**Films with (110) faces: work function and mean nearest-neighbour distance**

The table lists 9 films with (110) faces. For each, it gives the work function and mean nearest-neighbour distance. All values were calculated with PBE in VASP 6.6.1.

```
crystal        crystal structure                     film  work function (eV)  mean nearest-neighbour distance (Å)
Rb2NaBi3(110)                  –   7 Å, Rb at the surface               2.238                                 3.45
In(110)                   I4/mmm                   17.1 Å               3.774                                 3.31
Mg4SnPb(110)                   –  10 Å, Sn at the surface               3.593                                 2.94
Ta(110)                      bcc                   11.6 Å               4.760                                 2.81
TaW(110)               CsCl type                    6.9 Å               4.735                                 2.78
ScZrRu2(110)                   –   9 Å, Zr at the surface               4.167                                 2.73
Mo(110)                        –   9 Å, Mo at the surface               4.600                                 2.66
AlNi(110)              CsCl type                    6.1 Å               4.723                                 2.46
CdO(110)               rock salt                    6.8 Å               5.017                                 2.28
```

The top value of the work function belongs to CdO(110): 5.017 eV. The bottom value belongs to Rb2NaBi3(110): 2.238 eV. The mean nearest-neighbour distance and the work function tend to move in opposite directions. A larger mean nearest-neighbour distance usually comes with a smaller work function. Not every pair fits. Ta(110) has the larger mean nearest-neighbour distance, 2.81 Å compared with 2.66 Å for Mo(110). Its work function, 4.760 eV, is larger than the 4.600 eV of Mo(110).